Point defects in crystals that contain nitrogen compared by maximum shift of a host atom, gap between filled and empty levels and outward shift of the neighbours

Each row of the table belongs to one of 6 point defects in crystals that contain nitrogen and shows its maximum shift of a host atom, gap between filled and empty levels and outward shift of the neighbours, as VASP calculates them with r2SCAN.

| crystal | crystal structure | defect | max. shift of a host atom (Å) | gap between filled and empty levels (eV) | mean outward shift of neighbours (Å) |
|---|---|---|---|---|---|
| SiGeSnN4 | Pm | Ge-on-Si antisite (site 1 of 2), cell of 28 atoms | 0.09 | 2.15 | 0.081 |
| Sc2Al2InN5 | R-3m | In vacancy, cell of 39 atoms | 0.10 | 0.00 | 0.086 |
| Y2Sc2InN5 | R3m | Sc-on-Y antisite (site 1 of 2), cell of 30 atoms | 0.08 | 0.99 | −0.067 |
| ScInN2 | Pmc2_1 | In vacancy, cell of 31 atoms | 0.21 | 0.35 | 0.182 |
| Al3Ga2In3N8 | P3m1 | N vacancy (site 6 of 8), cell of 47 atoms | 0.29 | 0.00 | −0.059 |
| Y3AlN4 | P-43m | N vacancy, cell of 31 atoms | 0.24 | 0.00 | 0.242 |

If we average over the 3 crystals that contain aluminium, we obtain a gap between filled and empty levels of 0.00 eV. The remaining crystals give 1.16 eV. The gap between filled and empty levels and the maximum shift of a host atom tend to move in opposite directions: a larger gap between filled and empty levels usually comes with a smaller maximum shift of a host atom. Compare the Ge-on-Si antisite in SiGeSnN4 with the Sc-on-Y antisite in Y2Sc2InN5: the gap between filled and empty levels is 2.15 eV for the Ge-on-Si antisite in SiGeSnN4 and 0.99 eV for the Sc-on-Y antisite in Y2Sc2InN5, while the maximum shift of a host atom is 0.09 Å and 0.08 Å. So the crystal with the larger gap between filled and empty levels here has the larger maximum shift of a host atom.